The table below collects the volume per atom and density for 14 crystals of space group Cm, computed with r2SCAN in VASP. Mean atomic mass is different: there is no calculation behind it, just the chemical formula.

```
crystal         mean atomic mass (u)  volume per atom (Å³)  density (g/cm³)
Si4SnC                          40.5                 19.63              3.4
V2O5                            26.0                 12.08              3.6
Y2AlGaN4                        41.3                 14.54              4.7
SiGe4C                          55.1                 18.92              4.8
Sc2Al3InCu3O12                  31.8                 10.88              4.9
YSc4GaN6                        35.2                 11.80              5.0
Ga4PN3                          44.0                 13.81              5.3
Ga3SbAs2                        80.1                 24.77              5.4
GaInSbAs                        95.3                 28.75              5.5
In4CdSb4Se                     113.8                 34.12              5.5
AlGa5N6                         38.3                 11.26              5.7
In5Ag4Au3                      133.0                 20.36             10.9
TaW3Si5                         97.0                 14.45             11.1
TaAgW3                         168.1                 16.51             16.9
```

Broadly, crystals with a larger volume per atom also have a higher mean atomic mass, though not every pair follows this. Not every pair fits. With 19.63 Å³, Si4SnC has a larger volume per atom than TaW3Si5 (14.45 Å³), and still its mean atomic mass of 40.5 u is lower than that of TaW3Si5, 97.0 u. Here's one grouping: 3 crystals that contain antimony, with a mean volume per atom of 29.21 Å³, and the others, with a mean of 14.93 Å³.